**Point defects in crystals that contain silicon: distance to the site's neighbours and change in volume per atom**

This covers 8 point defects in crystals that contain silicon. The distance to the site's neighbours and change in volume per atom in the table were all obtained from GFN1-xTB calculations in tblite 0.8.0.

```
crystal   crystal structure                                                               defect  mean distance to neighbours (Å)  change in volume (%)
Si3Ge4Sn                 Cm                                                              8.33% B                           2.2117                 -2.71
Si2GeSn2               Imm2                                                               25% As                           2.4854                 -0.88
Si2Ge3Sn                 Cm                                                              4.17% P                           2.4553                 -0.69
Si3C                  P-4m2  As-doped, +1.2% biaxial strain in the (001) plane, cell of 32 atoms                           2.3699                 -0.51
Si4Ge7Sn                 Cm                                                              8.33% P                           2.4981                 -0.36
Si3Ge5                   Cm                                                              8.33% P                           2.5107                 -0.17
Si5Ge3                   Cm                                                             8.33% Bi                           2.6901                  1.39
SiGe                 P2_1/m                    12.5% Ga, −1.2% biaxial strain in the (001) plane                           2.5154                  1.56
```

Broadly, the crystals with a larger distance to the site's neighbours are the ones with a larger change in volume per atom, though there are exceptions. Si2GeSn2 with 25% As and As-doped Si3C go against it. The distance to the site's neighbours of Si2GeSn2 with 25% As is larger than that of As-doped Si3C (2.4854 Å and 2.3699 Å), but the change in volume per atom of Si2GeSn2 with 25% As is smaller: -0.88 % compared with -0.51 %. Si3Ge5 with 8.33% P and SiGe with 12.5% Ga are practically tied on distance to the site's neighbours (2.5107 Å vs. 2.5154 Å), while the change in volume per atom differs clearly (-0.17 % vs. 1.56 %).